The table contains 13 crystals of three elements together with their minimum direct gap and effective electron mass, which were calculated with mBJ in VASP 6.6.1. The crystal structures used here had been relaxed beforehand with PBEsol. The mean atomic mass in the table was not a result of the calculations but followed directly from the formula of each crystal.

| crystal | structure | mean atomic mass (u) | minimum direct gap (eV) | electron mass (mₑ) |
|---|---|---|---|---|
| HfSiO4 | Cmmm | 45.10 | 3.595 | 0.608 |
| ScInN2 | R-3m | 46.95 | 3.694 | 0.869 |
| NaHO | R3m | 13.33 | 6.959 | 0.604 |
| Na2MgSe2 | Ibam | 45.65 | 3.988 | 0.320 |
| Sc2GaN3 | I4/mmm | 33.61 | 1.497 | 0.389 |
| Ti2N2O | Cmc2_1 | 27.95 | 2.806 | 1.026 |
| HfGeO4 | P2_12_12 | 52.52 | 4.849 | 0.535 |
| Si3Ge3N8 | P-6 | 29.59 | 4.466 | 0.388 |
| Cd2PI | R3m | 95.67 | 0.936 | 0.204 |
| TiSO | P2_13 | 31.98 | 2.328 | 1.421 |
| HfSn3O8 | C222 | 55.22 | 4.393 | 0.421 |
| LiAuS2 | Pnnm | 67.01 | 1.808 | 0.836 |
| MgSiN2 | Pna2_1 | 20.10 | 5.856 | 0.386 |

The mean atomic mass and the effective electron mass did not appear to be related in any clear way. The effective electron mass ranged from 0.204 mₑ for Cd2PI to 1.421 mₑ for TiSO.